Calculated maximum shift of a host atom and defect formation energy of point defects in crystals that contain silver

Calculations with PET-OMAD-S in UPET give the maximum shift of a host atom and defect formation energy of the 12 point defects in crystals that contain silver shown in the table.

```
crystal     crystal structure                                                       defect  max. shift of a host atom (Å)  defect formation energy (eV)
ZrAg                   P4/nmm                                 Zr vacancy, cell of 31 atoms                          0.141                           2.9
Al9CuAgIr                P4mm                             C interstitial, cell of 25 atoms                          0.543                           0.9
LaAg2             cubic Laves                          Ag-on-La antisite, cell of 24 atoms                          0.152                           0.0
CuAgAu3Sn3                 Pm                   Au vacancy (site 2 of 3), cell of 31 atoms                          0.243                           0.6
Li3Ag                   Fm-3m                             H interstitial, cell of 33 atoms                          0.308                          -0.2
MgAgSb                 P4/nmm                          Ag-on-Sb antisite, cell of 24 atoms                          0.132                           0.6
ScAgGe                  P-62m  Ag-on-Ge antisite (next to 3 Ag and 6 Sc), cell of 27 atoms                          0.088                           2.0
Al3CuAg2                 P3m1  Cu-on-Al antisite (next to 3 Ag and 9 Al), cell of 24 atoms                          0.039                          -0.1
AgAu7                   Fm-3m                 Au vacancy (next to 12 Au), cell of 31 atoms                          0.055                           0.6
Cu3AgPt                   R3m                          Pt-on-Ag antisite, cell of 35 atoms                          0.039                          -0.2
Ag3AsS4                 P-43m                           As-on-S antisite, cell of 32 atoms                          0.104                           1.1
Li6ZnAg                  R-3m                            Li interstitial, cell of 33 atoms                          1.426                           0.9
```

The table shows no clear relation between maximum shift of a host atom and defect formation energy. The energies refer to neutral defects and to the exchange of atoms with the pure elements.